Calculated density and band gap of crystals of space group Amm2 that contain oxygen

Below are the density and band gap of 10 crystals of space group Amm2 that contain oxygen. These were computed, not measured. We used r2SCAN as run in the unnamed plane-wave code. The mean atomic mass was not a result of the calculations. It followed from the formula.

```
crystal	mean atomic mass (u)	density (g/cm³)	band gap (eV)
Ti5TaO10	36	5.145	0.00
TiWO5	45	5.729	0.00
Ba2NbPbO6	67	6.838	0.00
HfWO5	63	7.445	0.29
K2TiWO6	41	5.385	0.92
ZrSiGe2O8	33	5.480	1.87
CaTi2PbSO5	46	5.115	2.04
TaNb2VO10	41	4.216	2.24
ScNbPb2O6	65	7.706	3.16
Hf3SnO8	65	9.661	3.68
```

The mean band gap was 0.40 eV for the 3 crystals that contain tungsten. It was 1.86 eV for all other crystals. No clear pattern connected band gap with mean atomic mass among these crystals.